Results for single layers that contain sulfur: electron affinity and mean nearest-neighbour distance

This memo covers 6 single layers that contain sulfur. For each, electron affinity and mean nearest-neighbour distance were calculated with AM05, using SIESTA.

```json
[
  {"crystal": "NbSI2", "electron affinity (eV)": 4.48, "mean nearest-neighbour distance (Å)": 2.511},
  {"crystal": "HfMoSnS6", "electron affinity (eV)": 5.39, "mean nearest-neighbour distance (Å)": 2.457},
  {"crystal": "ZrSnS4", "electron affinity (eV)": 6.35, "mean nearest-neighbour distance (Å)": 2.564},
  {"crystal": "PbS", "electron affinity (eV)": 2.71, "mean nearest-neighbour distance (Å)": 2.697},
  {"crystal": "HfSn2S6", "electron affinity (eV)": 5.81, "mean nearest-neighbour distance (Å)": 2.570},
  {"crystal": "GeS", "electron affinity (eV)": 3.27, "mean nearest-neighbour distance (Å)": 2.403}
]
```

In this table the electron affinity and the mean nearest-neighbour distance show no clear relation. ZrSnS4 has the largest electron affinity in the table, at 6.35 eV. PbS has the smallest, at 2.71 eV. Mean electron affinity: 5.85 eV for the 3 crystals that contain tin, 3.49 eV for the rest.